### Calculated band gap and density for crystals that contain oxygen

This table holds calculated band gap and density for 12 crystals that contain oxygen. The calculations used PBEsol and were run in Quantum ESPRESSO. I note that some of these crystals exist only on paper, and the calculations do not tell whether they can be made.

| crystal | structure | band gap (eV) | density (g/cm³) |
|---|---|---|---|
| MgSiO3 | R3c | 5.43 | 3.955 |
| Zr2SiGeO8 | P3m1 | 3.85 | 2.397 |
| ZrHfSi2O8 | P-4m2 | 3.40 | 5.582 |
| Sr4Al6O13 | I-43m | 3.39 | 3.220 |
| HfSO | P2_13 | 2.81 | 8.354 |
| RbYTiO4 | I4mm | 2.51 | 4.380 |
| La3Al3N2O6 | Cm | 2.40 | 4.932 |
| MgVSbO6 | Cm | 1.90 | 4.629 |
| Zr2HfGeO8 | Pmm2 | 1.15 | 7.212 |
| TiBiO3 | cubic perovskite | 0.00 | 8.414 |
| TaNb3O8 | C2/m | 0.00 | 6.975 |
| Ba2Zr2Ni3O8 | I4/mmm | 0.00 | 6.214 |

Crystals with a larger band gap mostly have a lower density. The tendency does not hold for ZrHfSi2O8 and RbYTiO4. With 3.40 eV against 2.51 eV, ZrHfSi2O8 has the larger band gap, but its density, 5.582 g/cm³, is higher than that of RbYTiO4, 4.380 g/cm³. At the top of the density range is TiBiO3 with 8.414 g/cm³, and at the bottom is Zr2SiGeO8 with 2.397 g/cm³. The mean density is 3.978 g/cm³ for the 3 crystals that contain silicon and 6.037 g/cm³ for all other crystals in the table.